### Computed electron affinity and minimum direct gap for sheets that contain sulfur

Using VASP, I obtained the electron affinity and minimum direct gap of 7 sheets that contain sulfur at the rSCAN level. These calculated values are listed in the table. The structures used here had been relaxed with PBEsol in advance.

```
crystal,electron affinity (eV),minimum direct gap (eV)
HfSnS4,6.3,1.43
Hf3Se2S4,5.1,1.33
WMoS4,4.1,1.93
As2S3,3.8,2.51
GaS,3.6,3.10
Zr3Se2S4,5.3,1.19
PtSnS4,4.9,2.02
```

I observe a general tendency for the electron affinity to be smaller in crystals whose minimum direct gap is larger, with some exceptions. The trend breaks down for HfSnS4 relative to Hf3Se2S4. Its minimum direct gap is larger, at 1.43 eV against 1.33 eV, but its electron affinity is larger, at 6.3 eV against 5.1 eV. In this set, the electron affinity is largest for HfSnS4 and smallest for GaS, at 6.3 eV and 3.6 eV respectively.